**Volume per atom and density across crystals that contain selenium**

We calculated the volume per atom and density of 16 crystals that contain selenium with optB88-vdW, using CP2K 2026.2, and collect the values below.

```
crystal        structure  volume per atom (Å³)  density (g/cm³)
NbMoSeS3            P3m1                  19.7            5.119
TiMoSeS3            P3m1                  19.7            4.476
PdSe2               Pbca                  20.9            6.986
TaSeS             P6_3mc                  21.3            7.586
Zr5Se4              I4/m                  22.4            6.351
GeSnSeS3            P3m1                  22.9            4.429
AlTlSeS              R3m                  23.0            6.192
W3SnTe2Se6         P-6m2                  24.2            7.997
SeS5                  C2                  24.5            2.702
Sc2GeSe4             R3m                  25.1            4.526
Cd3PbSe4           Pm-3m                  25.7            6.939
LuTlSe2             R-3m                  28.4            7.856
ZrHfTe2Se2          P2/m                  29.1            6.494
WMoSe6            P4/mmm                  30.5            5.124
KInSe2             P-4m2                  35.6            3.638
Rb2Se       antifluorite                  43.4            3.187
```

Across the table, the density and the volume per atom vary without a clear connection. In g/cm³, density is 1.6605 times the mean atomic mass in u divided by the volume per atom in Å³.